### Maximum atomic spin moment and gap between filled and empty levels of point defects in crystals that contain nitrogen

What follows are calculated maximum atomic spin moment and gap between filled and empty levels for 10 point defects in crystals that contain nitrogen. I did the calculations in VASP at the LAK level. The atomic positions and cells were taken from a prior PBE relaxation.

| crystal | crystal structure | defect | max. spin moment of an atom (μB) | gap between filled and empty levels (eV) |
|---|---|---|---|---|
| ScAlN2 | P3m1 | far pair of S dopants, cell of 36 atoms | 0.220 | 0.00 |
| Si2N2O | Cmc2_1 | As-doped, cell of 30 atoms | 0.393 | 1.73 |
| Li16Nb2N8O | R-3 | N vacancy (site 1 of 2), cell of 26 atoms | 0.417 | 0.00 |
| AlN | zinc blende | Al vacancy, cell of 31 atoms | 0.477 | 0.96 |
| Al4GaInN6 | P3m1 | Al vacancy (site 3 of 4), cell of 35 atoms | 0.494 | 0.00 |
| Al5InN6 | Cm | Al vacancy (site 5 of 5), cell of 35 atoms | 0.511 | 0.21 |
| Ga4InN5 | R3m | Ga vacancy (site 4 of 4), cell of 29 atoms | 0.533 | 0.24 |
| AlGa2In3N6 | P3m1 | In vacancy (site 1 of 3), cell of 35 atoms | 0.553 | 0.26 |
| AlIn5N6 | P3m1 | In vacancy (site 2 of 5), cell of 35 atoms | 0.580 | 0.10 |
| Sn3N4 | P6_3/m | Sn vacancy, cell of 27 atoms | 0.759 | 0.03 |

Of all the crystals here, the Sn vacancy in Sn3N4 has the largest maximum atomic spin moment, 0.759 μB, and ScAlN2 (far pair of S dopants) the smallest maximum atomic spin moment, 0.220 μB. As far as I can tell, knowing the gap between filled and empty levels of a crystal in this set tells you little about its maximum atomic spin moment.